Values of defect formation energy and gap between filled and empty levels for 9 sulfur vacancies follow. They were calculated with rev-vdW-DF2 in Quantum ESPRESSO.

| crystal | crystal structure | defect | defect formation energy (eV) | gap between filled and empty levels (eV) |
|---|---|---|---|---|
| Pb2SeS | P4/nmm | S vacancy, cell of 31 atoms | 2.41 | 0.000 |
| ZnIn2S4 | P6_3mc | S vacancy (next to 3 In and 1 Zn), cell of 41 atoms | 1.79 | 0.333 |
| GeSb2Te3S | R3m | S vacancy, cell of 27 atoms | 1.42 | 0.000 |
| TaReMo2S8 | Pmm2 | S vacancy (site 2 of 4), cell of 23 atoms | 3.26 | 0.463 |
| GeSb2S4 | R3m | S vacancy (site 3 of 4), cell of 27 atoms | 1.69 | 0.113 |
| PdSeS | P2_1/c | S vacancy, cell of 23 atoms | 2.08 | 0.000 |
| Ge2TeS | R3m | S vacancy, cell of 27 atoms | 2.48 | 0.061 |
| Mo2TeSeS2 | P3m1 | S vacancy (site 4 of 4), cell of 35 atoms | 3.51 | 0.000 |
| ZnCdHgS3 | C2 | S vacancy (site 4 of 4), cell of 23 atoms | 2.40 | 0.846 |

Mean gap between filled and empty levels: 0.000 eV for the 3 crystals that contain selenium, 0.303 eV for the rest. These entries show no clear dependence of the defect formation energy on the gap between filled and empty levels. All defects are neutral. Their energies are for atoms exchanged with the pure elements.